Crystals that contain molybdenum with their computed densities of states near the Fermi level

We calculated the densities of states near the Fermi level for 10 crystals that contain molybdenum using vdW-DF in SIESTA 5.4.2, and the results are gathered in the table. The geometries used here come from an earlier relaxation with PBEsol, not with the method that produced the tabulated values. The mean atomic mass is not a calculated result. It follows directly from the chemical formula.

| crystal | structure | mean atomic mass (u) | DOS within 0.2 eV of the Fermi level (states/eV per atom) |
|---|---|---|---|
| Ag6Mo | Fm-3m | 106 | 0.49 |
| W3Mo2 | I4/mmm | 149 | 0.53 |
| AlMoB | Cmcm | 45 | 0.23 |
| Ta3Mo3N4 | P4mm | 89 | 0.31 |
| CoNi2PtMo4 | P4/mmm | 94 | 0.85 |
| Sr2MoO4 | I4/mmm | 48 | 0.35 |
| W4Mo3 | Fmm2 | 146 | 0.52 |
| WMoC | P3m1 | 97 | 0.47 |
| WMo | Cmmm | 140 | 0.55 |
| Tl6Mo | Fm-3m | 189 | 0.99 |

There is a general tendency for a higher mean atomic mass to go with a higher density of states near the Fermi level. Do not expect it to hold for every pair. W4Mo3 runs against this trend. Its mean atomic mass is higher than that of CoNi2PtMo4 (146 u against 94 u), yet its density of states near the Fermi level is lower (0.52 states/eV per atom against 0.85 states/eV per atom). Of all entries, Tl6Mo has the highest density of states near the Fermi level (0.99 states/eV per atom) and AlMoB has the lowest density of states near the Fermi level (0.23 states/eV per atom).